### Calculated band gap, minimum optical phonon frequency and maximum zone-centre phonon frequency without LO shift of crystals of three elements

We calculated the band gap, minimum optical phonon frequency and maximum zone-centre phonon frequency without LO shift of 10 crystals of three elements with PBE, running VASP, and the values are set out in the table below. No calculation was needed for the mean atomic mass, which was obtained from the formula of each crystal.

\begin{tabular}{lrrrr}
\hline
crystal & band gap (eV) & min. optical phonon at Γ (cm⁻¹) & mean atomic mass (u) & max. phonon at Γ, no LO shift (cm⁻¹) \\
\hline
SrCeO3 (P3m1) & 1.86 & 107.2 & 55 & 497 \\
AlSbP2 (R3m) & 0.00 & 56.0 & 53 & 471 \\
YHF (half-Heusler) & 0.00 & 284.4 & 36 & 923 \\
NbAu3Se4 (P-43m) & 0.41 & 31.6 & 125 & 258 \\
LaPO4 (I4\_1/amd) & 4.76 & 114.1 & 39 & 972 \\
Li8TiO6 (R-3) & 3.31 & 195.2 & 13 & 637 \\
Al2BN3 (Immm) & 2.29 & -714.2 & 18 & 789 \\
NiPdGe (Amm2) & 0.00 & 74.5 & 79 & 269 \\
Ca3PbO (Pm-3m) & 0.00 & 87.6 & 69 & 268 \\
CaMg7Sn4 (P-43m) & 0.00 & 56.1 & 57 & 264 \\
\hline
\end{tabular}

Where the maximum zone-centre phonon frequency without LO shift was higher, the mean atomic mass was mostly lower. An exception was found in LaPO4 and Li8TiO6. Although the maximum zone-centre phonon frequency without LO shift was higher for LaPO4 (972 cm⁻¹) than for Li8TiO6 (637 cm⁻¹), the mean atomic mass of LaPO4 was higher: 39 u against 13 u. The values of the maximum zone-centre phonon frequency without LO shift spanned the range between NbAu3Se4, with 258 cm⁻¹, and LaPO4, with 972 cm⁻¹.

With PBE, calculated band gaps usually came out smaller than measured values. Where the table gave a negative phonon frequency, the mode was imaginary in fact. Its presence meant that this form of the structure was not stable.